**Calculated band gap, volume per atom and density of crystals that contain tellurium**

The table below holds 13 crystals that contain tellurium. Its columns give the band gap, volume per atom and density. The values come from calculations with WC in GPAW. Unlike the other columns, the mean atomic mass is not computed. It is taken from the formula.

| crystal | band gap (eV) | volume per atom (Å³) | mean atomic mass (u) | density (g/cm³) |
|---|---|---|---|---|
| KPTeH2O3 (Cm) | 3.0 | 16.47 | 31 | 3.1 |
| TeO3 (R-3c) | 1.4 | 11.57 | 44 | 6.3 |
| Al3GaTe2S4 (Cm) | 1.8 | 25.00 | 53 | 3.5 |
| Al2TeSeS (Cc) | 2.4 | 26.32 | 59 | 3.7 |
| K2Te (antifluorite) | 2.2 | 44.27 | 69 | 2.6 |
| Zn4TeSe2S (Pm) | 0.7 | 22.79 | 72 | 5.3 |
| Ga2TeSe2 (I4_1md) | 1.6 | 28.35 | 85 | 5.0 |
| Ge2Sn2TeSe3 (P4/mmm) | 0.0 | 25.21 | 93 | 6.2 |
| Cd2TeSe (P3m1) | 0.2 | 30.91 | 108 | 5.8 |
| GaAgTe2 (I-42d) | 0.3 | 29.80 | 108 | 6.0 |
| MgPbTeSe (P3m1) | 0.9 | 34.20 | 110 | 5.3 |
| CaIn2Te4 (I-4) | 1.0 | 34.54 | 111 | 5.4 |
| Sn3Te2Se (P-3m1) | 0.0 | 29.34 | 115 | 6.5 |

The largest volume per atom in the table is that of K2Te. The smallest is that of TeO3. The volume per atom and the mean atomic mass tend to go together. A larger volume per atom mostly comes with a higher mean atomic mass. K2Te and Sn3Te2Se do not fit the tendency. K2Te has a larger volume per atom (44.27 Å³, against 29.34 Å³ for Sn3Te2Se). Its mean atomic mass is lower all the same (69 u, against 115 u). Compare Al3GaTe2S4 with Ge2Sn2TeSe3. The volume per atom is almost equal, 25.00 Å³ against 25.21 Å³. The mean atomic mass, however, is 53 u against 93 u. With WC, calculated band gaps usually come out too small compared with measurements.